For 7 crystals of two elements, we calculated the bulk modulus, elastic constant C44, shear modulus and mean nearest-neighbour distance with BLYP+D3(BJ), using SIESTA, and the results are collected in the table below.

```
crystal     structure  bulk modulus (GPa)  C44 (GPa)  shear modulus (GPa)  mean nearest-neighbour distance (Å)
Ba2Si    antifluorite               25.08          5                 9.26                               3.4405
Sr2Si    antifluorite               30.90         12                16.93                               3.2586
Mg3Bi2          P-3m1               43.22         21                20.16                               2.9261
Mg3Sb2          P-3m1               49.12         22                23.54                               2.8426
HgTe           P3_221               34.75         30                24.56                               2.8003
Mg3As2          P-3m1               64.10         35                32.41                               2.6310
Mg2Si    antifluorite               64.82         55                54.14                               2.7046
```

Without a single exception, the order of the crystals by shear modulus matches their order by elastic constant C44.